# Crystals that contain cadmium: shear modulus and formation energy

Calculated shear modulus and formation energy of 14 crystals that contain cadmium. Method PET-MAD-S 1.6, program UPET.

```
crystal         structure  shear modulus (GPa)  formation energy (eV/atom)
CaMg2CdS4              Cm                 13.8                       -1.56
Mg5Cd3S8             Cmm2                 18.7                       -1.36
Mg4ZnCd3Se3S5          Cm                 18.8                       -1.22
Mg3Zn6Cd3Se4S8         Cm                 22.4                       -1.06
Zn6Cd2SeS7             Cm                 26.0                       -0.93
Mg2Cd2Te3Se           R3m                 13.1                       -0.88
MgCd2HgSe4             Cm                 15.6                       -0.81
Zn3CdTe2Se2          Fmm2                 22.6                       -0.69
NaLaZn2Cd2P4           Pm                 28.3                       -0.66
Mg2CdHg2Te5          C222                 10.7                       -0.63
CdPb3Te2Se2           R3m                 16.5                       -0.57
Cd3HgPb2Te4Se2         Cm                 11.9                       -0.50
CdSe2                Pa-3                 23.6                       -0.47
CdCu3SeS3            Amm2                 14.1                       -0.32
```

Between shear modulus and formation energy there is no clear trend in these data. Mean formation energy: -1.07 eV/atom for the 7 crystals that contain magnesium, -0.59 eV/atom for the rest. Of all entries, CdCu3SeS3 has the highest formation energy and CaMg2CdS4 the lowest formation energy, with -0.32 eV/atom and -1.56 eV/atom.